**Substitution energy and density of states near the Fermi level of point defects in crystals that contain tungsten**

All of the numbers in the following table come from calculations with PBE, run in the unnamed code. They give the substitution energy and density of states near the Fermi level of 11 point defects in crystals that contain tungsten.

\begin{tabular}{lrrrr}
\hline
crystal & crystal structure & defect & substitution energy (eV) & DOS within 0.4 eV of the Fermi level (states/eV per atom) \\
\hline
WSiC2 & P6\_3mc & Ga-doped, cell of 32 atoms & 1.1 & 0.4 \\
HfWCN & P3m1 & B-doped, cell of 36 atoms & 1.0 & 0.4 \\
TiW7 & P2/m & Zr-doped, cell of 32 atoms & 0.8 & 0.5 \\
TaWSe4 & – & V-doped, sheet, cell of 36 atoms & 0.4 & 0.5 \\
W2Mo5 & C2/m & Cr-doped, cell of 28 atoms & 0.4 & 0.6 \\
W3MoSi8 & Cmmm & Al-doped, cell of 36 atoms & 0.1 & 0.2 \\
CoWP & Pnma & Mn-doped, cell of 24 atoms & 0.0 & 0.7 \\
TaNbW2S8 & – & Cl-doped, sheet, cell of 36 atoms & -0.4 & 0.4 \\
W & bcc & Ti-doped, cell of 32 atoms & -0.8 & 0.4 \\
WSiGe & Pmmn & Zr-doped, cell of 24 atoms & -0.9 & 0.3 \\
W2B & I4/mcm & Ti-doped, −2\% biaxial strain in the (001) plane, cell of 24 atoms & -1.1 & 0.5 \\
\hline
\end{tabular}

If we compare the substitution energy with the density of states near the Fermi level, no clear pattern appears in these data.

We treat every defect as neutral, and the energies assume that atoms are exchanged with the pure elements.